Maximum zone-centre phonon frequency without LO shift and volume per atom in a set of crystals that contain tantalum

Here are 9 crystals that contain tantalum. The columns show maximum zone-centre phonon frequency without LO shift and volume per atom. These are calculated values. The method is MACE-MPA-0, and the program is MACE 0.3.16.

```
crystal            max. phonon at Γ, no LO shift (cm⁻¹)  volume per atom (Å³)
K2Ta2P3Cl3 (Amm2)                                   314                23.135
TaNbSe8 (P422)                                      214                23.072
TaSi3Ge4 (P-4m2)                                    328                22.295
TaIr2W (P4/mmm)                                     172                15.536
Ta3Ir3SiGe2 (P-6)                                   421                15.361
Ta2Al3Cu (R-3m)                                     507                15.008
TaInSi2O8 (I-4m2)                                   978                10.979
TaNb3N4 (Cm)                                        548                10.978
TaVC2 (P2/m)                                        723                10.206
```

There is an inverse trend here. Where the volume per atom is larger, the maximum zone-centre phonon frequency without LO shift is mostly lower. An exception is K2Ta2P3Cl3 compared with TaIr2W. Its volume per atom is larger: 23.135 Å³ versus 15.536 Å³. Its maximum zone-centre phonon frequency without LO shift is higher: 314 cm⁻¹ versus 172 cm⁻¹. A similar volume per atom does not mean a similar maximum zone-centre phonon frequency without LO shift. TaInSi2O8 has 10.979 Å³ and TaNb3N4 has 10.978 Å³. Yet their maximum zone-centre phonon frequency without LO shift values are 978 cm⁻¹ and 548 cm⁻¹. TaInSi2O8 has the highest maximum zone-centre phonon frequency without LO shift in the table, at 978 cm⁻¹. TaIr2W has the lowest, at 172 cm⁻¹. Some crystals in this list exist only on paper. Whether the others can all be made is not shown by these calculations.